Using MACE 0.3.16, I obtained the density, Poisson's ratio and mean nearest-neighbour distance of 6 crystals that contain copper at the MACE-MPA-0 level. These calculated values are listed in the table.

```
crystal       structure  density (g/cm³)  Poisson's ratio  mean nearest-neighbour distance (Å)
Cu6BiSbTe8         Amm2            6.167            0.393                                2.627
ZnCu2PbTe4         Aem2            6.133            0.391                                2.651
Zn5CuO6              Cm            5.449            0.378                                1.992
Ni5Cu4Pd3Sn4       Pmmm            9.731            0.334                                2.689
Cu4SiP10            R3m            3.898            0.298                                2.233
CuRu3             P-6m2           11.237            0.292                                2.644
```

The Poisson's ratios and densities in the table do not vary together in any evident manner. The Poisson's ratio ranges from 0.292 for CuRu3 to 0.393 for Cu6BiSbTe8.